Crystals that contain hafnium: maximum zone-centre phonon frequency without LO shift, minimum optical phonon frequency and mean nearest-neighbour distance

Calculated values (PET-OMat-S, UPET) of the maximum zone-centre phonon frequency without LO shift, minimum optical phonon frequency and mean nearest-neighbour distance for 17 crystals that contain hafnium follow.

| crystal | structure | max. phonon at Γ, no LO shift (cm⁻¹) | min. optical phonon at Γ (cm⁻¹) | mean nearest-neighbour distance (Å) |
|---|---|---|---|---|
| ZrHfPd6 | P4/mmm | 204.6 | 57 | 2.83 |
| ZrHfAs4 | Pmn2_1 | 258.3 | 75 | 2.73 |
| Zr3Hf2Ti3Si8 | Pmm2 | 372.7 | -85 | 2.66 |
| ZrHfSi3Ge | Cm | 401.1 | 98 | 2.60 |
| Hf2Ti3Nb3Si8 | Pmm2 | 390.6 | -84 | 2.60 |
| HfW5Si9 | Fmm2 | 403.3 | 45 | 2.60 |
| HfTiSi4 | F222 | 383.8 | 153 | 2.59 |
| HfCrAs4 | Cm | 283.9 | 106 | 2.59 |
| HfMn3Fe3Ge6 | P2 | 335.6 | 74 | 2.53 |
| HfTaN2 | P-6m2 | 557.0 | 121 | 2.23 |
| ZrHfTiN3 | P3m1 | 541.0 | 118 | 2.21 |
| HfTa2Mo3C6 | Pm | 672.9 | 33 | 2.18 |
| HfMoN | P3m1 | 538.0 | 112 | 2.17 |
| BaHfSn2O7 | Imma | 829.8 | -183 | 2.13 |
| Hf2RuSiN4 | Pmmm | 648.4 | -295 | 2.07 |
| HfTa2CrN4 | P3m1 | 582.4 | 50 | 1.99 |
| HfSiSn2O8 | I-4 | 797.2 | 49 | 1.89 |

Where the maximum zone-centre phonon frequency without LO shift is higher, the mean nearest-neighbour distance is mostly smaller. The tendency fails for ZrHfSi3Ge and HfMn3Fe3Ge6. Although ZrHfSi3Ge has the higher maximum zone-centre phonon frequency without LO shift (401.1 cm⁻¹ against 335.6 cm⁻¹), its mean nearest-neighbour distance is larger (2.60 Å against 2.53 Å). The largest mean nearest-neighbour distance in the table belongs to ZrHfPd6 (2.83 Å), the smallest to HfSiSn2O8 (1.89 Å). In the table, a negative phonon frequency stands for an imaginary one, and any imaginary frequency means the structure is unstable as given.